# Computed band gaps for selected crystals of two elements

For this exercise, the band gaps of 11 crystals of two elements were calculated with GFN1-xTB, using tblite 0.8.0, and collected in the table below. Before these calculations, the crystal structures had been relaxed with PBEsol. The mean atomic mass needed no calculation of the kind described above, since it followed from the formula alone.

```
crystal            band gap (eV)  mean atomic mass (u)
Ge9Sn (R3m)                 0.00                  77.2
SiGe (Cm)                   0.19                  50.4
Ti3O (P312)                 0.00                  39.9
Si4Ge (R-3m)                0.30                  37.0
Si4Ge (R3m)                 0.24                  37.0
Si7Ge (R3m)                 0.31                  33.7
Si13Ge (Cm)                 0.38                  31.3
Si7C (R3m)                  0.00                  26.1
SiC (zinc blende)           1.87                  20.0
Si3N4 (P31c)                5.15                  20.0
Si2C3 (R3m)                 0.96                  18.4
```

We split the table into the 6 crystals that contain germanium and the others. The mean band gap was 0.24 eV for the first group and 1.60 eV for the second. The table showed a tendency for the mean atomic mass to be lower in crystals whose band gap was larger. One exception was Si4Ge (R-3m). Its band gap of 0.30 eV was larger than the 0.00 eV of Si7C, but its mean atomic mass of 37.0 u was higher than the 26.1 u of Si7C.